Below are the defect formation energy, outward shift of the neighbours, gap between filled and empty levels and maximum shift of a host atom of 8 point defects in crystals that contain carbon. Every value was computed with r2SCAN using the unnamed plane-wave code.

```
crystal  crystal structure                                             defect  defect formation energy (eV)  mean outward shift of neighbours (Å)  gap between filled and empty levels (eV)  max. shift of a host atom (Å)
Si4SnC5              I-4m2          C vacancy (site 3 of 3), cell of 49 atoms                           1.9                                -0.062                                       0.9                          0.216
SiC                 P6_3mc         Si vacancy (site 1 of 2), cell of 31 atoms                           6.6                                 0.219                                       0.0                          0.243
Si5GeC4                I-4  Ge-on-Si antisite (4-fold site), cell of 40 atoms                           1.1                                 0.077                                       1.2                          0.077
Nb2CO                 Imm2                        O vacancy, cell of 35 atoms                           5.8                                 0.006                                       0.0                          0.022
B4C                   R-3m          B vacancy (next to 6 B), cell of 59 atoms                           5.4                                 0.032                                       0.1                          0.174
ZrSiC2                 R3m                       Si vacancy, cell of 63 atoms                           6.8                                 0.465                                       0.1                          0.562
K2PdC2               P-3m1                       Pd vacancy, cell of 29 atoms                           1.6                                 0.010                                       1.7                          0.096
C                 P6_3/mmc                        C vacancy, cell of 71 atoms                           6.4                                 0.116                                       0.0                          0.119
```

Of all the entries, the Si vacancy in ZrSiC2 comes out with the highest defect formation energy (6.8 eV) and the Ge-on-Si antisite in Si5GeC4 with the lowest defect formation energy (1.1 eV). The defect formation energy and the gap between filled and empty levels run roughly against each other in this table, in that a higher defect formation energy usually comes with a smaller gap between filled and empty levels. This does not hold for the Si vacancy in ZrSiC2 and the O vacancy in Nb2CO. The defect formation energy of the Si vacancy in ZrSiC2 is higher (6.8 eV against 5.8 eV), but its gap between filled and empty levels of 0.1 eV is larger than the 0.0 eV of the O vacancy in Nb2CO.

These are neutral defects. Their energies assume that atoms are exchanged with the pure elements.